For 9 crystals of space group Fm-3m, the Debye temperature and maximum atomic spin moment were calculated with PBEsol using VASP 6.6.1. The results are given in the table.

```
crystal    elastic Debye temperature (K)  max. spin moment of an atom (μB)
Ca2TiMnO6                          763.2                             2.565
Sr2TiMnO6                          683.2                             2.578
Sr2NiMoO6                          525.1                             1.554
Ba2TaRuO6                          479.7                             0.737
Sr2LuFeO6                          477.0                             2.293
Ba2NiMoO6                          469.5                             1.563
Co7Pt                              468.3                             1.763
FeNi6Pt                            451.9                             2.966
Fe3W                               372.2                             2.492
```

Among the listed crystals, the maximum atomic spin moment is largest for FeNi6Pt (2.966 μB) and smallest for Ba2TaRuO6 (0.737 μB). The data give no indication of a systematic dependence of the Debye temperature on the maximum atomic spin moment. A mean maximum atomic spin moment of 2.584 μB is found for the 3 crystals that contain iron, and one of 1.793 μB for the rest.